Below are 17 point defects in crystals that contain germanium with their outward shift of the neighbours and maximum shift of a host atom, all computed at the PBE level using Quantum ESPRESSO.

```
crystal     crystal structure                                                       defect  mean outward shift of neighbours (Å)  max. shift of a host atom (Å)
Si2Ge3C3                 P3m1                   Si vacancy (site 2 of 2), cell of 31 atoms                                 0.058                          0.436
Li2AuGe                 F-43m  Au-on-Li antisite (next to 4 Ge and 4 Li), cell of 32 atoms                                -0.012                          0.089
Sc4GeTe7                P-3m1                   Sc vacancy (site 2 of 2), cell of 35 atoms                                 0.449                          0.897
WMoSi3Ge                 P4mm                           W-on-Ge antisite, cell of 24 atoms                                -0.002                          0.029
SiGeO4                 C222_1                    O vacancy (site 1 of 2), cell of 23 atoms                                -0.286                          0.487
Si3Ge3N8                 R-3m                          Si-on-Ge antisite, cell of 28 atoms                                -0.065                          0.069
HfGeO4                   Cmmm                          Ge-on-Hf antisite, cell of 24 atoms                                -0.104                          0.141
MoGe2                  I4/mmm                                 Ge vacancy, cell of 26 atoms                                -0.026                          0.323
W3Si5Ge                    Cm                   Si vacancy (site 1 of 5), cell of 26 atoms                                -0.025                          0.125
ScAuGe                 P6_3mc                          Ge-on-Au antisite, cell of 36 atoms                                -0.042                          0.201
NiPdGe                 P4/nmm                                 Pd vacancy, cell of 23 atoms                                -0.017                          0.091
Ge3N4                  P6_3/m                                 Ge vacancy, cell of 27 atoms                                 0.024                          0.368
Si3GeO8                  Cmmm                    O vacancy (site 3 of 3), cell of 23 atoms                                -0.172                          0.691
Si2Ge5Sn                  R3m            Si-on-Ge antisite (site 4 of 5), cell of 32 atoms                                -0.040                          0.045
TiPtGe           half-Heusler                                 Ti vacancy, cell of 23 atoms                                 0.007                          0.043
Ge2Sb2Te5                  Cm            Sb-on-Te antisite (site 2 of 5), cell of 36 atoms                                -0.038                          0.087
Si3GeSn2N8                 Pm                    N vacancy (site 2 of 8), cell of 27 atoms                                -0.036                          0.218
```

In this table, outward shift of the neighbours and maximum shift of a host atom show no clear relation. The 3 crystals that contain oxygen have a mean outward shift of the neighbours of -0.187 Å, the others 0.017 Å. The largest outward shift of the neighbours in the table belongs to the Sc vacancy in Sc4GeTe7 (0.449 Å), the smallest to the O vacancy in SiGeO4 (-0.286 Å).